# Data set of minimum direct gaps for crystals of space group P6_3/mmc that contain arsenic

Here you will find calculated values of the minimum direct gaps for 6 crystals of space group P6_3/mmc that contain arsenic. The calculations were done with HSE06@PBE in GPAW 26.7.0. Structural relaxation was done beforehand with PBEsol, and the values here were calculated on those structures. The mean atomic mass depends only on the formula and is listed for reference, not as a calculated result.

```
crystal  mean atomic mass (u)  minimum direct gap (eV)
BaLiAs                     73                    1.516
K2LiAs                     40                    1.086
K5AuAs2                    68                    1.065
Li3As                      24                    2.571
K2NaAs                     44                    0.818
KZnAs                      60                    1.216
```

The mean atomic mass does not follow the minimum direct gap in any clear way here. Li3As has the largest minimum direct gap in this set, 2.571 eV, while K2NaAs has the smallest, 0.818 eV.